**Table of minimum direct gaps across crystals of three elements**

Using PBE in GPAW 26.7.0, we computed the minimum direct gaps of 11 crystals of three elements. The table summarizes what came out. The mean atomic mass follows from the formula, so it does not depend on the method used.

```
crystal   structure  mean atomic mass (u)  minimum direct gap (eV)
BSbO3        P2_1/m                    36                    4.006
KLaO2          R-3m                    53                    3.871
Rb3As5O9       P31m                    46                    3.092
Si3Ge2C5         Cm                    29                    2.137
Y2InN3        P-3m1                    56                    1.967
CdPbS2         P3m1                    96                    1.888
Al2InP3          R3                    44                    1.834
CdZnS2       Pmc2_1                    60                    1.435
Zn2SeS       Pmn2_1                    60                    1.423
MgCdSe2         R3m                    74                    1.266
Hg2As3I        C2/c                   125                    0.745
```

The minimum direct gap spans a range from 0.745 eV for Hg2As3I up to 4.006 eV for BSbO3. The table shows an inverse tendency between minimum direct gap and mean atomic mass. A larger minimum direct gap mostly comes with a lower mean atomic mass.

When CdPbS2 and Zn2SeS are compared, the tendency is reversed: CdPbS2 has the larger minimum direct gap, 1.888 eV against 1.423 eV, yet its mean atomic mass is higher, 96 u against 60 u. KLaO2 and Si3Ge2C5 form a further exception. KLaO2 has 3.871 eV for its minimum direct gap and Si3Ge2C5 has 2.137 eV, so the minimum direct gap of KLaO2 is larger. Even so, KLaO2 has a mean atomic mass of 53 u, which is higher than the 29 u of Si3Ge2C5. The 3 crystals that contain oxygen have a mean minimum direct gap of 3.656 eV. The others average 1.587 eV.